For 8 point defects in crystals that contain indium, the table gives the maximum atomic spin moment and defect formation energy as calculated in Quantum ESPRESSO at the PBEsol level.

| crystal | crystal structure | defect | max. spin moment of an atom (μB) | defect formation energy (eV) |
|---|---|---|---|---|
| Ga4InSb5 | R3m | Ga-on-Sb antisite (site 5 of 5), cell of 30 atoms | 0.0 | 1.01 |
| GaIn2SbP2 | P3m1 | In vacancy (next to 1 P and 3 Sb), cell of 23 atoms | 0.1 | 1.04 |
| AlGa3In4N8 | P-4 | Ga vacancy (site 2 of 2), cell of 31 atoms | 0.2 | 7.10 |
| AlInCu2O4 | P-3m1 | In vacancy, cell of 31 atoms | 0.2 | 5.21 |
| MgGaInO4 | R3m | Mg-on-Ga antisite, cell of 28 atoms | 0.2 | 0.48 |
| InGaZnO4 | R3m | In vacancy, cell of 27 atoms | 0.4 | 8.74 |
| AlGaIn2N4 | I-4 | Ga vacancy, cell of 31 atoms | 0.5 | 7.68 |
| GaInN2 | Pmc2_1 | Ga vacancy, cell of 31 atoms | 0.5 | 7.54 |

Compared pair by pair, the crystal whose defect formation energy is higher usually has the larger maximum atomic spin moment too. The tendency does not hold for the In vacancy in GaIn2SbP2 and the Mg-on-Ga antisite in MgGaInO4. Although the In vacancy in GaIn2SbP2 has a higher defect formation energy (1.04 eV against 0.48 eV), its maximum atomic spin moment of 0.1 μB is smaller than the 0.2 μB of the Mg-on-Ga antisite in MgGaInO4. The 3 crystals that contain nitrogen have a mean maximum atomic spin moment of 0.4 μB, the others a mean of 0.2 μB. The defects carry no charge. Atoms removed or added are exchanged with the pure elements.